For 6 films that contain zirconium, the table reports the minimum direct gap and ionisation energy. These are calculated values: CP2K 2026.2 was used with PBE throughout. Before these calculations, all structures were relaxed with a different method, r2SCAN.

| crystal | crystal structure | film | minimum direct gap (eV) | ionisation energy (eV) |
|---|---|---|---|---|
| ZrGeO4(010) | Cmmm | 13.4 Å | 1.166 | 7.38 |
| Zr2HfTiO8(010) | Cmmm | 10.3 Å | 1.725 | 6.89 |
| ZrTiO4(100) | Pmma | 9.7 Å | 2.675 | 6.51 |
| ZrHfO4(010) | Pmmn | 3.5 Å | 3.753 | 6.28 |
| ZrCoBi(110) | half-Heusler | 4.4 Å | 0.484 | 3.91 |
| ZrO2(010) | P2_1/c | 7.8 Å | 2.138 | 3.69 |

ZrGeO4(010) has the highest ionisation energy in this set, 7.38 eV, while ZrO2(010) has the lowest, 3.69 eV. Knowing the minimum direct gap of a crystal in this set does not tell you much about its ionisation energy.